Listed are 9 crystals that contain potassium together with their density, product of resistivity and mean free path and mean nearest-neighbour distance. The numbers come from calculations with PBE, run in VASP 6.6.1. The densities here are probably a bit low, since PBE usually gives slightly larger volumes than measured.

```json
[
  {"crystal": "KAg", "structure": "P4/mmm", "density (g/cm³)": 3.5, "resistivity × mean free path (×10⁻¹⁶ Ω m²)": 57.6, "mean nearest-neighbour distance (Å)": 3.576},
  {"crystal": "K3Na", "structure": "Fm-3m", "density (g/cm³)": 0.9, "resistivity × mean free path (×10⁻¹⁶ Ω m²)": 25.2, "mean nearest-neighbour distance (Å)": 4.335},
  {"crystal": "KNa", "structure": "CsCl type", "density (g/cm³)": 1.0, "resistivity × mean free path (×10⁻¹⁶ Ω m²)": 22.9, "mean nearest-neighbour distance (Å)": 4.116},
  {"crystal": "KNa3", "structure": "Fm-3m", "density (g/cm³)": 1.0, "resistivity × mean free path (×10⁻¹⁶ Ω m²)": 20.0, "mean nearest-neighbour distance (Å)": 3.866},
  {"crystal": "K3W", "structure": "Fm-3m", "density (g/cm³)": 3.1, "resistivity × mean free path (×10⁻¹⁶ Ω m²)": 19.4, "mean nearest-neighbour distance (Å)": 3.737},
  {"crystal": "KNi2Se2", "structure": "I4/mmm", "density (g/cm³)": 5.1, "resistivity × mean free path (×10⁻¹⁶ Ω m²)": 13.8, "mean nearest-neighbour distance (Å)": 2.590},
  {"crystal": "KAg3", "structure": "Cu3Au type", "density (g/cm³)": 6.5, "resistivity × mean free path (×10⁻¹⁶ Ω m²)": 12.6, "mean nearest-neighbour distance (Å)": 3.203},
  {"crystal": "KW3", "structure": "Fm-3m", "density (g/cm³)": 13.6, "resistivity × mean free path (×10⁻¹⁶ Ω m²)": 9.2, "mean nearest-neighbour distance (Å)": 2.862},
  {"crystal": "KW", "structure": "CsCl type", "density (g/cm³)": 7.3, "resistivity × mean free path (×10⁻¹⁶ Ω m²)": 6.7, "mean nearest-neighbour distance (Å)": 3.210}
]
```

The density mostly runs against the product of resistivity and mean free path. Crystals whose product of resistivity and mean free path is larger generally show a lower density. A case that breaks the pattern is KAg. Its product of resistivity and mean free path of 57.6 ×10⁻¹⁶ Ω m² is larger than the 20.0 ×10⁻¹⁶ Ω m² of KNa3, and yet its density, at 3.5 g/cm³, is higher than the 1.0 g/cm³ of KNa3. The product of resistivity and mean free path spans a range from 6.7 ×10⁻¹⁶ Ω m² for KW up to 57.6 ×10⁻¹⁶ Ω m² for KAg, which mark the smallest and largest values in the set.